### Calculated work function and mean nearest-neighbour distance of films with (001) faces

Listed below are the work function and mean nearest-neighbour distance of 8 films with (001) faces, as calculated with PBE in VASP 6.6.1.

\begin{tabular}{lrrrr}
\hline
crystal & crystal structure & film & work function (eV) & mean nearest-neighbour distance (Å) \\
\hline
Fe4Ni(001) & I4/mmm & 14.2 Å & 3.882 & 2.443 \\
Pb3Se2S(001) & Immm & 6.5 Å & 4.480 & 2.975 \\
CePtSi2(001) & Cmcm & 4.2 Å & 4.096 & 2.590 \\
HfWO4(001) & P2\_1 & 5.2 Å & 2.518 & 1.966 \\
AlAs(001) & rock salt & 8.0 Å & 4.793 & 2.594 \\
Na4IrO4(001) & I4/m & 9.5 Å & 3.353 & 2.098 \\
PdSb2(001) & Pa-3 & 6.6 Å & 4.505 & 2.601 \\
InNi2(001) & – & 7 Å, Ni at the surface & 4.054 & 2.445 \\
\hline
\end{tabular}

As a tendency, mean nearest-neighbour distance and work function rise together. Entries with a larger mean nearest-neighbour distance generally show a larger work function. One exception is Pb3Se2S(001): its mean nearest-neighbour distance is larger than that of AlAs(001) (2.975 Å against 2.594 Å), yet its work function is smaller, at 4.480 eV against 4.793 eV. At the top end of the mean nearest-neighbour distance range stands Pb3Se2S(001) with 2.975 Å. The bottom end is HfWO4(001) with 1.966 Å.